Results for crystals of space group R3m: formation energy, elastic constant C33, elastic constant C12 and volume per atom

Calculations with PET-OMat-S in UPET 0.3.1 gave the formation energy, elastic constant C33, elastic constant C12 and volume per atom shown below for 12 crystals of space group R3m.

```
crystal,formation energy (eV/atom),C33 (GPa),C12 (GPa),volume per atom (Å³)
Al2In3Sb4As,-0.1206,84,29,32.515
Al3In2Sb4P,-0.1368,93,31,30.558
In4AuSb5,-0.0473,60,32,35.040
Al5In2Sb2As5,-0.2969,110,35,27.029
AlIn4As3P2,-0.2616,109,35,27.080
CdZnS2,-0.7022,112,40,23.096
InAuTe2,-0.2297,34,43,34.880
Al7As5P2,-0.5155,144,44,22.746
Al4GeC2,0.1120,102,72,14.484
Mn2NiAuAs2,-0.0601,132,74,17.413
ScAl2InN4,-0.9345,474,136,10.342
Ti3V2C2N3,-1.2021,453,160,9.450
```

Of all entries, ScAl2InN4 has the highest elastic constant C33 (474 GPa). The lowest belongs to InAuTe2 (34 GPa). As a rule, the volume per atom is smaller for the crystals whose elastic constant C33 is higher. The tendency does not hold for CdZnS2 and Al4GeC2. Although CdZnS2 has the higher elastic constant C33, 112 GPa against 102 GPa, its volume per atom of 23.096 Å³ is larger than the 14.484 Å³ of Al4GeC2.